**Calculated change in volume per atom and maximum atomic spin moment of carbon-doped crystals**

The table lists the change in volume per atom and maximum atomic spin moment of 7 carbon-doped crystals, calculated with PBE in the unnamed code.

```
crystal     crystal structure                     defect  change in volume (%)  max. spin moment of an atom (μB)
TiPN3                    Amm2  C-doped, cell of 30 atoms                  1.12                              0.24
Al2Ga3InN6                 Cm  C-doped, cell of 36 atoms                  0.91                              0.26
GaInN2                     Cm  C-doped, cell of 36 atoms                  0.55                              0.29
InAlN2                     Cm  C-doped, cell of 36 atoms                  0.98                              0.35
Si3N4                  P6_3/m  C-doped, cell of 42 atoms                  0.95                              0.37
ScInN2                   P3m1  C-doped, cell of 36 atoms                  0.46                              0.42
Mn3SnN                   R-3m  C-doped, cell of 30 atoms                 -0.66                              2.28
```

As a rule, though not always, a larger maximum atomic spin moment comes with a smaller change in volume per atom. Compare C-doped InAlN2 and C-doped Al2Ga3InN6: the maximum atomic spin moment is larger for C-doped InAlN2 (0.35 μB as opposed to 0.26 μB), yet the change in volume per atom of C-doped InAlN2 is larger, at 0.98 % against 0.91 %. C-doped Si3N4 and C-doped GaInN2 also run against the trend: C-doped Si3N4 has the larger maximum atomic spin moment (0.37 μB against 0.29 μB), yet its change in volume per atom of 0.95 % is larger than that of C-doped GaInN2 (0.55 %).